Table of elastic constant C33, Young's modulus and formation energy for crystals of space group P-6

For 9 crystals of space group P-6, the elastic constant C33, Young's modulus and formation energy were calculated with PET-OMAD-S using UPET. The values are given below. It cannot be concluded from such calculations that every one of these crystals can be synthesised. Some are known only as hypothetical structures.

```
crystal       C33 (GPa)  Young's modulus (GPa)  formation energy (eV/atom)
Ta2VN3              634                  427.2                       -1.22
Ta3VW2C6            659                  353.8                       -0.04
TaVMoP3             418                  302.3                       -0.91
NbVC2               557                  276.0                       -0.05
Hf3Si3N8            350                  136.4                       -1.27
Hf3Ge3N8            284                  102.8                       -0.81
Pt6SiGe2            207                   97.1                       -0.47
ZrPd12Si3Ge2        157                   87.1                       -0.69
Hf3Sn3N8            240                   41.0                       -0.68
```

The lowest elastic constant C33 is obtained for ZrPd12Si3Ge2 (157 GPa) and the highest elastic constant C33 for Ta3VW2C6 (659 GPa). On the whole, elastic constant C33 increases along with Young's modulus: where the Young's modulus is higher, the elastic constant C33 is usually higher too. An exception is found for Ta2VN3 and Ta3VW2C6: Ta2VN3 has the higher Young's modulus of the two (427.2 GPa against 353.8 GPa), yet its elastic constant C33 is lower (634 GPa against 659 GPa). A steady decrease in elastic constant C33 is seen when one element is replaced by the next one down its group: Hf3Si3N8 350 GPa, Hf3Ge3N8 284 GPa, Hf3Sn3N8 240 GPa. Averaged over the 4 crystals that contain vanadium, the elastic constant C33 comes to 567 GPa, while the other crystals give a mean of 248 GPa.